# Mean nearest-neighbour distance and density in crystals that contain niobium

This table gives calculated values of the mean nearest-neighbour distance and density for 11 crystals that contain niobium. The calculations were carried out with PBE in VASP 6.6.1. The mean atomic mass is not a result of the calculations. It follows directly from the chemical formula.

```json
[
  {"crystal": "ZrTi2NbSi8", "structure": "Pm", "mean atomic mass (u)": 42.05, "mean nearest-neighbour distance (Å)": 2.5260, "density (g/cm³)": 4.61},
  {"crystal": "K3Nb2SbO9", "structure": "P4/mmm", "mean atomic mass (u)": 37.92, "mean nearest-neighbour distance (Å)": 2.1760, "density (g/cm³)": 4.84},
  {"crystal": "Ti7Nb", "structure": "Im-3m", "mean atomic mass (u)": 53.50, "mean nearest-neighbour distance (Å)": 2.8165, "density (g/cm³)": 5.16},
  {"crystal": "ZrNbSi2O8", "structure": "I-4", "mean atomic mass (u)": 30.69, "mean nearest-neighbour distance (Å)": 1.7515, "density (g/cm³)": 5.18},
  {"crystal": "YScNb2O8", "structure": "P1", "mean atomic mass (u)": 37.31, "mean nearest-neighbour distance (Å)": 2.0135, "density (g/cm³)": 5.28},
  {"crystal": "Ba2LaNbO6", "structure": "C2/m", "mean atomic mass (u)": 60.25, "mean nearest-neighbour distance (Å)": 2.1991, "density (g/cm³)": 6.05},
  {"crystal": "TaNb4P5", "structure": "P-6m2", "mean atomic mass (u)": 70.74, "mean nearest-neighbour distance (Å)": 2.5440, "density (g/cm³)": 7.35},
  {"crystal": "NbAlFe2", "structure": "Heusler", "mean atomic mass (u)": 57.89, "mean nearest-neighbour distance (Å)": 2.5586, "density (g/cm³)": 7.46},
  {"crystal": "Ti2TaNb3N6", "structure": "Cm", "mean atomic mass (u)": 53.29, "mean nearest-neighbour distance (Å)": 2.1463, "density (g/cm³)": 8.48},
  {"crystal": "TaNb2N3", "structure": "P-62m", "mean atomic mass (u)": 68.13, "mean nearest-neighbour distance (Å)": 2.2094, "density (g/cm³)": 10.54},
  {"crystal": "Ta3Nb", "structure": "Cmmm", "mean atomic mass (u)": 158.94, "mean nearest-neighbour distance (Å)": 2.8697, "density (g/cm³)": 14.45}
]
```

The mean nearest-neighbour distance ranges from 1.7515 Å for ZrNbSi2O8 to 2.8697 Å for Ta3Nb. A higher mean atomic mass usually goes together with a larger mean nearest-neighbour distance in this table.

The comparison of TaNb2N3 with Ti7Nb runs against this pattern. Although TaNb2N3 has a higher mean atomic mass (68.13 u versus 53.50 u), its mean nearest-neighbour distance of 2.2094 Å is smaller than that of Ti7Nb (2.8165 Å). Another case that runs against the tendency involves Ba2LaNbO6 and ZrTi2NbSi8. The mean atomic mass is higher for Ba2LaNbO6, at 60.25 u, than for ZrTi2NbSi8, at 42.05 u, whereas the mean nearest-neighbour distance is smaller for Ba2LaNbO6 (2.1991 Å) than for ZrTi2NbSi8 (2.5260 Å). Although Ti7Nb and Ti2TaNb3N6 are almost equal in mean atomic mass, at 53.50 u and 53.29 u, their mean nearest-neighbour distance differs markedly: 2.8165 Å against 2.1463 Å.